### Calculated density and lattice parameter a of crystals of space group P4/nbm

Below, the density and lattice parameter a are listed for 15 crystals of space group P4/nbm. These values were obtained from calculations with MACE-MPA-0 in MACE 0.3.16. No calculation was needed for the mean atomic mass, since it follows from the formula.

```
crystal,density (g/cm³),a (Å),mean atomic mass (u)
SiCO4,4.10,4.642,17.3
HfGeO4,8.38,5.120,52.5
ZrNbO4,6.00,5.183,41.4
LaTiAl2O6,5.39,5.290,33.7
LaLuAl2O6,7.27,5.291,46.4
LaAl2BiO6,7.39,5.402,49.8
SrCaRu2O6,5.79,5.540,42.6
BiVO4,6.87,5.659,54.0
PtSi4,6.68,5.689,61.5
SrHf2PbO6,8.84,5.800,74.8
CsErS4,4.61,5.921,71.4
LaAl6,3.49,5.965,43.0
PtGe4,8.66,6.039,97.1
PtSn4,9.02,6.528,134.0
ZrHfSe4,6.69,6.692,97.6
```

The largest lattice parameter a in the table is found for ZrHfSe4 (6.692 Å), and the smallest for SiCO4 (4.642 Å). Where the lattice parameter a is larger, the mean atomic mass is mostly higher too. An exception is seen with SrCaRu2O6 and HfGeO4: SrCaRu2O6 has the larger lattice parameter a (5.540 Å against 5.120 Å), yet its mean atomic mass (42.6 u) is lower than that of HfGeO4 (52.5 u). Although their lattice parameters a are nearly the same, 5.965 Å for LaAl6 and 6.039 Å for PtGe4, the two differ clearly in mean atomic mass: 43.0 u for LaAl6, 97.1 u for PtGe4.